### Data set: lead-doped crystals and their distance to the site's neighbours and substitution energy

This exercise uses calculated data for 13 lead-doped crystals. The table gives distance to the site's neighbours and substitution energy, obtained with PBE in VASP 6.6.1.

| crystal | crystal structure | defect | mean distance to neighbours (Å) | substitution energy (eV) |
|---|---|---|---|---|
| AlGaIn2O6 | R3 | Pb-doped, cell of 40 atoms | 2.3049 | 6.5 |
| TiN | rock salt | Pb-doped, cell of 32 atoms | 2.2960 | 9.0 |
| BaWO4 | I4_1/a | Pb-doped, cell of 24 atoms | 2.7343 | 4.5 |
| GaN | zinc blende | Pb-doped, cell of 32 atoms | 2.2522 | 4.1 |
| AuSb2 | Pa-3 | Pb-doped, cell of 24 atoms | 2.9336 | 0.1 |
| TiAl2 | I4_1/amd | Pb-doped, cell of 24 atoms | 2.9284 | 1.7 |
| Li16Nb2N8O | R-3 | Pb-doped, cell of 27 atoms | 2.9152 | 3.5 |
| Y2Pt2BiSb | R3m | Pb-doped, cell of 24 atoms | 2.9181 | 1.0 |
| Cu3Ag3N2 | P-4m2 | Pb-doped, cell of 32 atoms | 2.6654 | 0.4 |
| Ti2InFe4As | R-3m | Pb-doped, cell of 32 atoms | 2.7984 | 1.2 |
| AlBN2 | P3m1 | Pb-doped, cell of 36 atoms | 2.1402 | 8.8 |
| LuInAu2 | Heusler | Pb-doped, cell of 32 atoms | 3.0950 | 0.6 |
| NiSb2 | Pnnm | Pb-doped, cell of 24 atoms | 2.7786 | 0.4 |

Look at the column for the distance to the site's neighbours. Its largest entry, 3.0950 Å, is that of Pb-doped LuInAu2. Its smallest entry, 2.1402 Å, is that of Pb-doped AlBN2. Next we compare the substitution energy with the distance to the site's neighbours. Crystals with a higher substitution energy mostly have a smaller distance to the site's neighbours. An example against the trend is Pb-doped TiAl2 compared with Pb-doped Cu3Ag3N2. With 1.7 eV against 0.4 eV, Pb-doped TiAl2 has the higher substitution energy. Its distance to the site's neighbours, however, is larger: 2.9284 Å against 2.6654 Å. Consider only the 5 crystals that contain nitrogen. Their mean distance to the site's neighbours comes to 2.4538 Å. The remaining crystals give a mean of 2.8114 Å.